### Table of minimum optical phonon frequency and band gap for crystals that contain oxygen

The data set covers 9 crystals that contain oxygen. Their minimum optical phonon frequency and band gap are computed values, from PBE calculations run in VASP.

```
crystal     structure  min. optical phonon at Γ (cm⁻¹)  band gap (eV)
Mg2SnO4          Pbam                               93          2.727
TaRuPb2O6       Fm-3m                             -107          0.000
LuScO3            R32                              141          4.291
Sr3Zr2SnO9     P4/mmm                              -41          2.699
ZrHfSn2O6      P4/mmm                             -171          1.788
KLaMgMoO6       F-43m                             -190          1.952
NaLaZr2O6      P4/mmm                              -95          3.156
ZnCd4O5        I4/mmm                             -154          0.000
InPb2BiO6       Fm-3m                             -217          0.000
```

Sorting the table by minimum optical phonon frequency shows that the band gap is mostly larger where the minimum optical phonon frequency is higher, though not in every case. One counter-example is TaRuPb2O6, whose minimum optical phonon frequency of -107 cm⁻¹ is higher than the -190 cm⁻¹ of KLaMgMoO6. Even so, its band gap is smaller, at 0.000 eV compared with 1.952 eV.

Where a phonon frequency in the table is negative, it should be read as an imaginary frequency, and the structure is then not stable as it stands.